For 10 crystals that contain aluminium, we calculated the formation energy and static permittivity with r2SCAN+D3(BJ), using the unnamed plane-wave code. The results are collected in the table that follows.

| crystal | structure | formation energy (eV/atom) | static relative permittivity |
|---|---|---|---|
| AlCuTe2 | I-42d | -0.39 | 10 |
| Zn2AlAgSe2S2 | Fmm2 | -0.87 | 9 |
| Al2InN3 | Cmc2_1 | -1.16 | 10 |
| Ca2AlAgS4 | I-42m | -1.57 | 7 |
| AlGa2Ag3O6 | C2/m | -1.69 | 10 |
| AlAgO2 | R-3m | -2.21 | 10 |
| AlSbO3 | R3m | -2.28 | 16 |
| AlBiO3 | R3c | -2.32 | 51 |
| YAl3O6 | R3 | -3.42 | 13 |
| ScAlO3 | R3c | -3.59 | 15 |

Crystals with a higher static permittivity tend to have a lower formation energy. Compare AlCuTe2 and Ca2AlAgS4: the static permittivity is higher for AlCuTe2 (10, against 7), while the formation energy is higher (-0.39 eV/atom, against -1.57 eV/atom). Another case of this kind involves AlSbO3 and YAl3O6. With a higher static permittivity of 16 against 13 for YAl3O6, AlSbO3 might be expected to follow the tendency, yet its formation energy of -2.28 eV/atom is higher than the -3.42 eV/atom found for YAl3O6. Of all the crystals in the table, AlBiO3 has the highest static permittivity, at 51, and Ca2AlAgS4 has the lowest, at 7.